## Crystals of space group Cm: formation energy, Young's modulus, bulk modulus and mean nearest-neighbour distance

Here are 9 crystals of space group Cm, each with its formation energy, Young's modulus, bulk modulus and mean nearest-neighbour distance as calculated by MACE-MPA-0. The calculations were run in MACE.

| crystal | formation energy (eV/atom) | Young's modulus (GPa) | bulk modulus (GPa) | mean nearest-neighbour distance (Å) |
|---|---|---|---|---|
| Mg5HgTeSe4S | −1.03 | 42.2 | 43 | 2.597 |
| AlGaIn4As6 | −0.28 | 61.8 | 56 | 2.591 |
| NiRh2Te4 | −0.36 | 81.3 | 81 | 2.645 |
| Si3Ge2SnC2 | 0.23 | 90.1 | 93 | 2.085 |
| LaLu3Y2O9 | −3.68 | 149.6 | 141 | 2.229 |
| Zr2Nb3Si2N3 | −0.89 | 153.5 | 170 | 2.236 |
| Ta3SeS3 | −0.87 | 155.9 | 116 | 2.506 |
| Co3NiCu2 | 0.06 | 221.5 | 179 | 2.459 |
| TaVN | −0.86 | 236.0 | 247 | 2.036 |

On the whole, the mean nearest-neighbour distance and the bulk modulus move in opposite directions: where the mean nearest-neighbour distance is larger, the bulk modulus is usually lower. The tendency does not hold everywhere. Compared with Si3Ge2SnC2, Co3NiCu2 has a larger mean nearest-neighbour distance (2.459 Å against 2.085 Å) but a higher bulk modulus (179 GPa against 93 GPa). The mean nearest-neighbour distance ranges from 2.036 Å for TaVN up to 2.645 Å for NiRh2Te4.